# Calculated band gaps of crystals that contain oxygen

The table below gives the band gaps of 7 crystals that contain oxygen, calculated with PBEsol in CP2K. Before these calculations, the crystal structures were relaxed with PBE. The mean atomic mass is not a calculated result but follows from the formula.

| crystal | mean atomic mass (u) | band gap (eV) |
|---|---|---|
| SiO2 (C2/c) | 20 | 5.425 |
| SrCaFe2O6 (P4/mmm) | 34 | 0.000 |
| Mg2ZnHgO4 (Imm2) | 47 | 0.000 |
| CoPdO2 (R-3m) | 49 | 0.000 |
| ZnPdO2 (Pmna) | 51 | 0.826 |
| Sr2ZrHfO6 (P4/m) | 54 | 3.402 |
| MgHfTa2O8 (C2) | 58 | 3.812 |

No clear pattern links the mean atomic mass to the band gap in these data.